Results for films with (010) faces: ionisation energy, band gap and electron affinity

The table lists the ionisation energy, band gap and electron affinity of 10 films with (010) faces, calculated with PBE+D3(BJ) in GPAW. The geometries used here came from an earlier relaxation with PBEsol.

```
crystal            crystal structure    film  ionisation energy (eV)  band gap (eV)  electron affinity (eV)
NaHO(010)                     P2_1/m   8.4 Å                    4.24          2.714                    1.53
Sb4Te5Se(010)                     Cm   4.2 Å                    4.53          1.261                    3.27
AlIn4Sb3As2(010)                  Cm   4.5 Å                    4.82          1.397                    3.42
Cu2BrCl(010)                  Pmc2_1  19.8 Å                    5.01          0.871                    4.14
MgGeAs2(010)                  Pna2_1  12.6 Å                    5.16          1.093                    4.07
AlGa4InAs2P4(010)                 Cm  17.8 Å                    5.18          0.823                    4.35
AlGaInP3(010)                   Imm2   5.9 Å                    5.32          0.398                    4.92
ZnSiN2(010)                   Pna2_1   9.4 Å                    6.06          2.539                    3.52
Si2GeN4(010)                  P2_1/m   5.9 Å                    6.17          1.692                    4.48
SiGeO4(010)                     Cmmm  15.3 Å                    7.65          2.316                    5.33
```

On the whole, the ionisation energy rose with the electron affinity, though not in every case. A counterexample was Cu2BrCl(010) compared with ZnSiN2(010). Its electron affinity of 4.14 eV exceeded the 3.52 eV of ZnSiN2(010), but its ionisation energy of 5.01 eV was lower than the 6.06 eV of ZnSiN2(010).

Of all entries, the electron affinity was largest for SiGeO4(010) (5.33 eV) and smallest for NaHO(010) (1.53 eV). Averaged over the 3 crystals that contain germanium, the electron affinity was 4.63 eV, compared with 3.59 eV for the others.